Table of formation energy, density, minimum direct gap and volume per atom for crystals of space group P-6m2

The calculations covered 6 crystals of space group P-6m2. They were done in GPAW with r2SCAN. The table records the formation energy, density, minimum direct gap and volume per atom for each.

```json
[
  {"crystal": "Al2CuAgO4", "formation energy (eV/atom)": -2.20, "density (g/cm³)": 5.698, "minimum direct gap (eV)": 2.3, "volume per atom (Å³)": 10.5},
  {"crystal": "BaAs", "formation energy (eV/atom)": -1.24, "density (g/cm³)": 4.787, "minimum direct gap (eV)": 1.1, "volume per atom (Å³)": 36.8},
  {"crystal": "BaLiSb", "formation energy (eV/atom)": -1.09, "density (g/cm³)": 4.554, "minimum direct gap (eV)": 1.0, "volume per atom (Å³)": 32.3},
  {"crystal": "BaP", "formation energy (eV/atom)": -1.14, "density (g/cm³)": 4.084, "minimum direct gap (eV)": 0.8, "volume per atom (Å³)": 34.2},
  {"crystal": "Ca2ZnO3", "formation energy (eV/atom)": -2.48, "density (g/cm³)": 3.607, "minimum direct gap (eV)": 2.3, "volume per atom (Å³)": 14.8},
  {"crystal": "MgSc2C2", "formation energy (eV/atom)": -0.01, "density (g/cm³)": 2.936, "minimum direct gap (eV)": 0.4, "volume per atom (Å³)": 15.6}
]
```

We saw a tendency in the table. Where the formation energy was higher, the minimum direct gap was mostly smaller. BaLiSb went against this. Its formation energy was higher than that of BaP (-1.09 eV/atom against -1.14 eV/atom). Yet its minimum direct gap was larger: 1.0 eV against 0.8 eV. Of all the crystals, MgSc2C2 reached the highest formation energy: -0.01 eV/atom. Ca2ZnO3 had the lowest formation energy: -2.48 eV/atom.